The table below lists the maximum zone-centre phonon frequency without LO shift, shear modulus and elastic constant C12 of 11 crystals that contain ruthenium. All values were calculated with MACE-MPA-0 in MACE.

```
crystal,structure,"max. phonon at Γ, no LO shift (cm⁻¹)",shear modulus (GPa),C12 (GPa)
KRu2S6,Fd-3m,339.1,4,40
BaRu2Bi2,I4/mmm,150.8,31,56
TiRuSi4,R-3m,354.7,39,87
Al2CoNiRu,I4mm,343.4,43,172
Hf3Ru3BiAs2,P3,233.0,60,136
Hf2RuC,P6_3/mmc,457.0,74,100
Co3Ni3Ru2,P4mm,208.0,107,162
RuMoN2,P-3m1,473.3,114,256
CoNiRu2,P3m1,252.7,124,163
CoNi2PtRu4,P4/mmm,231.3,128,201
CoIrRu2,P-6m2,249.4,174,214
```

The highest shear modulus is found for CoIrRu2 and the lowest for KRu2S6, with values of 174 GPa and 4 GPa. As a rough trend, the shear modulus is higher for crystals whose elastic constant C12 is higher. Al2CoNiRu and Hf2RuC go against this tendency. Al2CoNiRu has the higher elastic constant C12 of the two (172 GPa against 100 GPa), but its shear modulus (43 GPa) is lower than that of Hf2RuC (74 GPa).